**Computed elastic constant C44 and elastic constant C12 for crystals that contain cobalt**

We calculated the elastic constant C44 and elastic constant C12 of 9 crystals that contain cobalt with LDA in SIESTA. The table collects the results.

```
crystal	C44 (GPa)	C12 (GPa)
Al5Co (R-3c)	9.34	92
FeCoTe2 (P-4m2)	21.86	41
CoGe2 (fluorite)	42.91	122
Zr4CoIr3Sb4 (P-43m)	79.39	122
CoSn (P6/mmm)	82.57	121
ZrCoAs (half-Heusler)	83.18	104
Al3Co2 (P-3m1)	86.46	112
Ga2CoRu (Heusler)	106.61	164
CoSi (P2_13)	137.87	168
```

The elastic constant C12 ranges from 41 GPa for FeCoTe2 to 168 GPa for CoSi. The crystals with a higher elastic constant C44 mostly also have a higher elastic constant C12. Against this tendency, ZrCoAs has a higher elastic constant C44 than CoGe2 (83.18 GPa and 42.91 GPa) and still a lower elastic constant C12 (104 GPa and 122 GPa).